Here are 9 films that contain selenium with their minimum direct gap and ionisation energy. Every value comes from a PBE calculation in VASP. The atoms sit where a prior LDA relaxation put them.

```
crystal            crystal structure    film  minimum direct gap (eV)  ionisation energy (eV)
K2Se3(110)                    Cmc2_1  17.9 Å                    0.869                   4.221
Pb2TeSe(11-20)                  R-3m   8.8 Å                    0.911                   4.652
NaAlSeS(11-20)                   R3m   9.0 Å                    1.946                   4.786
CdHgSeS(11-20)                  P3m1   4.2 Å                    1.871                   5.648
Ge2SnTe2Se(11-20)               P3m1   8.3 Å                    0.669                   4.570
Li2Bi2Se3S(100)                 Imm2  14.0 Å                    0.795                   4.788
MgSnSeS(11-20)                   R3m   3.9 Å                    2.490                   5.167
Pb3TeSeS(11-20)                 P3m1   8.6 Å                    1.094                   4.620
SnPb2TeSe2(110)               I4/mmm   9.2 Å                    0.261                   3.933
```

A higher ionisation energy usually comes with a larger minimum direct gap here, with some exceptions. The trend fails for Li2Bi2Se3S(100) and Pb3TeSeS(11-20). Li2Bi2Se3S(100) leads in ionisation energy, 4.788 eV to 4.620 eV, and yet its minimum direct gap of 0.795 eV is smaller than the 1.094 eV of Pb3TeSeS(11-20). The mean ionisation energy is 5.002 eV for the 5 crystals that contain sulfur and 4.344 eV for all the others.